Here I collect 10 crystals that contain tin together with their density and mean nearest-neighbour distance. All values come from my own PET-OMat-S+D3(BJ) calculations in UPET.

| crystal | structure | density (g/cm³) | mean nearest-neighbour distance (Å) |
|---|---|---|---|
| CsSnI3 | cubic perovskite | 4.404 | 3.36 |
| GeSn3O8 | Pmmm | 6.558 | 2.01 |
| ZnSnAs2 | I-42d | 5.484 | 2.50 |
| CdSnO2 | P4/nmm | 6.819 | 2.24 |
| CdCu2SnTe4 | I-42m | 6.083 | 2.62 |
| CsSnI3 | P4/mbm | 4.527 | 3.28 |
| HfSnSe2S2 | Pm | 6.048 | 2.59 |
| SnS2 | CdI2 type | 4.476 | 2.58 |
| Hf2SnSe3S3 | Cm | 6.354 | 2.59 |
| SnO2 | Pa-3 | 7.346 | 2.10 |

As a rough rule, the higher the density, the smaller the mean nearest-neighbour distance, with some exceptions. Not every pair fits. For CdCu2SnTe4 and SnS2 the density is 6.083 g/cm³ and 4.476 g/cm³, the mean nearest-neighbour distance 2.62 Å and 2.58 Å, so CdCu2SnTe4 has the larger mean nearest-neighbour distance in spite of its higher density.

For CsSnI3 (cubic perovskite) and SnS2 the density is nearly the same, 4.404 g/cm³ and 4.476 g/cm³, whereas the mean nearest-neighbour distance is clearly different, 3.36 Å and 2.58 Å. At one end of the range in mean nearest-neighbour distance stands CsSnI3 (cubic perovskite) with 3.36 Å, at the other GeSn3O8 with 2.01 Å.